Here 9 crystals of the Cu3Au type are listed with bulk modulus, elastic constant C11 and minimum optical phonon frequency. These values were calculated in VASP 6.6.1 with PBEsol.

| crystal | bulk modulus (GPa) | C11 (GPa) | min. optical phonon at Γ (cm⁻¹) |
|---|---|---|---|
| NiCu3 | 181.13 | 219.1 | 184.54 |
| YNi3 | 135.47 | 195.0 | 108.46 |
| AgRu3 | 264.59 | 387.6 | 96.69 |
| ThRh3 | 195.23 | 293.8 | 113.53 |
| Al3Ir | 166.30 | 249.4 | 135.54 |
| AlFe3 | 180.26 | 193.6 | 227.89 |
| NiAu3 | 184.03 | 207.9 | 91.39 |
| Ni3Ru | 258.97 | 347.6 | 194.90 |
| LuMg3 | 43.41 | 46.9 | 150.61 |

In most pairs of crystals, the one with the higher bulk modulus also has the higher elastic constant C11. The tendency fails for NiAu3 and Al3Ir. The bulk modulus is 184.03 GPa for NiAu3 and 166.30 GPa for Al3Ir. The elastic constant C11 is 207.9 GPa for NiAu3 and 249.4 GPa for Al3Ir, so that of NiAu3 is lower. The bulk modulus ranges from 43.41 GPa for LuMg3 to 264.59 GPa for AgRu3.